This table holds calculated values, not measured ones: the band gap and mean nearest-neighbour distance of 14 crystals that contain cadmium, obtained with PBEsol in SIESTA.

| crystal | structure | band gap (eV) | mean nearest-neighbour distance (Å) |
|---|---|---|---|
| CdSn2Te3 | P-3m1 | 0.00 | 3.0871 |
| Zn2Cd3Te4Se | I-4m2 | 0.81 | 2.6529 |
| ScAlCdAg | F-43m | 0.00 | 2.8796 |
| CaCd2P2 | P-3m1 | 1.01 | 2.6679 |
| Sr2CdReO6 | Fm-3m | 0.00 | 2.1321 |
| Cd4Se3S | P-43m | 0.72 | 2.5810 |
| ZnBe2CdO4 | Pm | 1.42 | 1.7514 |
| Cd8Te3Se5 | Cm | 0.53 | 2.6862 |
| Al2CdS4 | I-4 | 2.92 | 2.3145 |
| CdGeP2 | I-42d | 0.78 | 2.3979 |
| La2CdSiO6 | R-3 | 3.74 | 1.9720 |
| Li6Tl5Cd | P3m1 | 0.00 | 2.9262 |
| Cd3Bi2 | Pn-3m | 0.00 | 2.9589 |
| Cd3AsP | Cmme | 0.00 | 2.6780 |

The mean nearest-neighbour distance ranges from 1.7514 Å for ZnBe2CdO4 to 3.0871 Å for CdSn2Te3. A larger band gap usually goes with a smaller mean nearest-neighbour distance here. Compare CaCd2P2 with Sr2CdReO6. Although CaCd2P2 has the larger band gap, 1.01 eV against 0.00 eV, its mean nearest-neighbour distance of 2.6679 Å is larger than that of Sr2CdReO6, 2.1321 Å.

I expect the band gaps from PBEsol to be smaller than measured ones, as they usually are.